Screening results: density, formation energy and mean nearest-neighbour distance for crystals of space group R-3 that contain oxygen

For this screening we calculated the density, formation energy and mean nearest-neighbour distance of 11 crystals of space group R-3 that contain oxygen using SevenNet-l3i5 as implemented in SevenNet, and the results are collected in the table. One column, the mean atomic mass, is simply worked out from the formula rather than calculated.

| crystal | density (g/cm³) | mean atomic mass (u) | formation energy (eV/atom) | mean nearest-neighbour distance (Å) |
|---|---|---|---|---|
| Ba2LaRuO6 | 6.28 | 61.06 | −2.374 | 2.1931 |
| La2MgHfO6 | 7.19 | 57.66 | −3.352 | 2.1392 |
| La2CuSnO6 | 6.92 | 55.61 | −2.279 | 2.1432 |
| Lu4Ti3O12 | 8.00 | 54.50 | −3.350 | 2.0093 |
| ZnIn2SnO6 | 6.54 | 50.97 | −1.474 | 2.1139 |
| Na2Sr6BiSbO12 | 5.34 | 49.75 | −2.244 | 2.2344 |
| La2TiZnO6 | 6.41 | 48.71 | −2.971 | 2.0682 |
| ZnGeO3 | 5.97 | 37.20 | −1.551 | 1.9264 |
| ScGaO3 | 4.92 | 32.54 | −2.640 | 1.9904 |
| AlGaO3 | 5.12 | 28.94 | −2.414 | 1.8993 |
| Li2NbAsO6 | 4.61 | 27.77 | −1.953 | 1.9037 |

Among these crystals, Lu4Ti3O12 has the highest density, at 8.00 g/cm³, while Li2NbAsO6 has the lowest density, at 4.61 g/cm³. There is a general tendency for a higher density to come with a higher mean atomic mass, with some exceptions. Not every crystal fits, though. Ba2LaRuO6 has a mean atomic mass of 61.06 u against 54.50 u for Lu4Ti3O12, but its density, at 6.28 g/cm³, is lower than the 8.00 g/cm³ of Lu4Ti3O12. Although the atoms of Ba2LaRuO6 are heavier than those of Lu4Ti3O12, Ba2LaRuO6 is less dense. This comes down to space: the volume per atom is 16.135 Å³ for Ba2LaRuO6 and 11.309 Å³ for Lu4Ti3O12. Averaged over the 4 crystals that contain lanthanum, the density is 6.70 g/cm³. For the others it is 5.79 g/cm³.